Calculated outward shift of the neighbours and defect formation energy for point defects in crystals that contain tellurium

What follows is a table of outward shift of the neighbours and defect formation energy for 20 point defects in crystals that contain tellurium, computed with LDA in CP2K 2026.2.

| crystal | crystal structure | defect | mean outward shift of neighbours (Å) | defect formation energy (eV) |
|---|---|---|---|---|
| Mo4Te3Se2S3 | Cm | Mo vacancy (next to 1 S, 2 Se and 3 Te), cell of 23 atoms | 0.0 | 3.60 |
| CdTe | zinc blende | Te-on-Cd antisite, cell of 32 atoms | 0.2 | 3.01 |
| Cd5Te4Se | R3m | Cd vacancy (site 3 of 5), cell of 29 atoms | -0.1 | 2.67 |
| Cd5Te2SeS2 | R3m | Te vacancy (site 1 of 2), cell of 29 atoms | -0.4 | 2.09 |
| CdHgTeSe | Pmm2 | Te-on-Hg antisite, cell of 32 atoms | 0.1 | 1.92 |
| Cd4Te3Se | R3m | Te vacancy, −3% biaxial strain in the (111) plane, cell of 31 atoms | -0.4 | 1.74 |
| Pb5TeS4 | I4/m | Pb vacancy (next to 4 S and 2 Te), cell of 29 atoms | 0.0 | 1.65 |
| InTe | I4/mcm | In vacancy (4-fold site), cell of 31 atoms | 0.1 | 1.65 |
| Ge4Sb2Te7 | R-3m | Te vacancy (site 2 of 4), cell of 51 atoms | -0.2 | 1.49 |
| BiSbTe2Se | P1 | Se vacancy (next to 2 Bi and 1 Sb), cell of 29 atoms | -0.1 | 1.47 |
| GeBiSbTe4 | R3m | Te-on-Ge antisite, cell of 28 atoms | 0.3 | 0.93 |
| Bi2Sb2Te5Se | Pm | Te-on-Sb antisite (next to 1 Se and 5 Te), cell of 30 atoms | 0.0 | 0.83 |
| Sn2Te2SeS | P3m1 | Te vacancy (site 1 of 2), cell of 23 atoms | 0.0 | 0.59 |
| SnTe | R-3m | Sn vacancy, +0.75% biaxial strain in the (0001) plane, cell of 31 atoms | 0.0 | 0.56 |
| GeBiSb3Te7 | P3m1 | Sb-on-Te antisite (site 7 of 7), cell of 36 atoms | -0.1 | 0.52 |
| AgInTe2 | P-4m2 | Ag vacancy, cell of 31 atoms | -0.3 | 0.38 |
| SnTe2 | Fd-3m | Sn-on-Te antisite, cell of 24 atoms | 0.1 | 0.25 |
| Sb2Te2Se | – | Te-on-Se antisite, sheet, cell of 35 atoms | 0.0 | 0.12 |
| Sn4Te2SeS | P2/m | S-on-Te antisite (site 1 of 2), −1.5% biaxial strain in the (001) plane, cell of 32 atoms | -0.2 | -0.32 |
| ZnCd5Te3Se3 | Cm | Se-on-Te antisite (next to 3 Cd and 1 Zn), cell of 36 atoms | -0.1 | -0.39 |

No clear trend links defect formation energy to outward shift of the neighbours in this set. For the Se-on-Te antisite in ZnCd5Te3Se3 the defect formation energy is -0.39 eV, the lowest in the set, whereas the Mo vacancy in Mo4Te3Se2S3 reaches 3.60 eV, the highest. All defects here are neutral, with energies given for atoms exchanged with the pure elements.